The table lists the band gap, electron affinity and ionisation energy of 15 films with (11-20) faces. All values were calculated with PBEsol in GPAW. The crystal structures were relaxed with PBE before these calculations.

```json
[
  {"crystal": "GeSn2C(11-20)", "crystal structure": "R3m", "film": "4.0 Å", "band gap (eV)": 0.46, "electron affinity (eV)": 4.00, "ionisation energy (eV)": 4.457},
  {"crystal": "ZnCdHgSe3(11-20)", "crystal structure": "P3m1", "film": "8.6 Å", "band gap (eV)": 1.11, "electron affinity (eV)": 4.54, "ionisation energy (eV)": 5.644},
  {"crystal": "GaInAs2(11-20)", "crystal structure": "P3m1", "film": "8.4 Å", "band gap (eV)": 1.11, "electron affinity (eV)": 4.05, "ionisation energy (eV)": 5.164},
  {"crystal": "GaInP2(11-20)", "crystal structure": "P3m1", "film": "4.0 Å", "band gap (eV)": 1.88, "electron affinity (eV)": 3.83, "ionisation energy (eV)": 5.706},
  {"crystal": "SnPbTeSe(11-20)", "crystal structure": "R3m", "film": "8.9 Å", "band gap (eV)": 0.87, "electron affinity (eV)": 3.72, "ionisation energy (eV)": 4.589},
  {"crystal": "GeTe(11-20)", "crystal structure": "R3m", "film": "12.7 Å", "band gap (eV)": 0.72, "electron affinity (eV)": 4.02, "ionisation energy (eV)": 4.732},
  {"crystal": "Si2GeSn(11-20)", "crystal structure": "R3m", "film": "4.1 Å, H-capped", "band gap (eV)": 2.00, "electron affinity (eV)": 2.94, "ionisation energy (eV)": 4.937},
  {"crystal": "HgZnTe2(11-20)", "crystal structure": "P3m1", "film": "4.5 Å", "band gap (eV)": 2.02, "electron affinity (eV)": 3.50, "ionisation energy (eV)": 5.525},
  {"crystal": "ZnCdO2(11-20)", "crystal structure": "P3m1", "film": "5.2 Å", "band gap (eV)": 1.11, "electron affinity (eV)": 4.79, "ionisation energy (eV)": 5.897},
  {"crystal": "GeSn2Te2Se(11-20)", "crystal structure": "P3m1", "film": "6.5 Å", "band gap (eV)": 0.64, "electron affinity (eV)": 4.05, "ionisation energy (eV)": 4.698},
  {"crystal": "ZnS(11-20)", "crystal structure": "wurtzite", "film": "7.7 Å", "band gap (eV)": 2.56, "electron affinity (eV)": 3.69, "ionisation energy (eV)": 6.256},
  {"crystal": "Si2GeC(11-20)", "crystal structure": "R3m", "film": "3.4 Å", "band gap (eV)": 0.64, "electron affinity (eV)": 4.23, "ionisation energy (eV)": 4.868},
  {"crystal": "Zn2CdTe3(11-20)", "crystal structure": "P3m1", "film": "8.9 Å", "band gap (eV)": 1.59, "electron affinity (eV)": 3.71, "ionisation energy (eV)": 5.307},
  {"crystal": "GeSn(11-20)", "crystal structure": "R-3m", "film": "4.4 Å, H-capped", "band gap (eV)": 1.45, "electron affinity (eV)": 3.43, "ionisation energy (eV)": 4.871},
  {"crystal": "SrIn2SbP(11-20)", "crystal structure": "P6_3mc", "film": "8.8 Å", "band gap (eV)": 0.24, "electron affinity (eV)": 3.45, "ionisation energy (eV)": 3.686}
]
```

The band gap is largest for ZnS(11-20) and smallest for SrIn2SbP(11-20). The values are 2.56 eV and 0.24 eV. The table shows a trend. Where the ionisation energy is higher, the band gap is mostly larger.

ZnCdO2(11-20) is an exception. Its ionisation energy is higher than that of Si2GeSn(11-20) (5.897 eV against 4.937 eV). Yet its band gap is smaller: 1.11 eV against 2.00 eV. This also happens for Si2GeC(11-20) and SnPbTeSe(11-20). Si2GeC(11-20) has a higher ionisation energy than SnPbTeSe(11-20) (4.868 eV vs. 4.589 eV). Its band gap is still smaller than that of SnPbTeSe(11-20) (0.64 eV vs. 0.87 eV).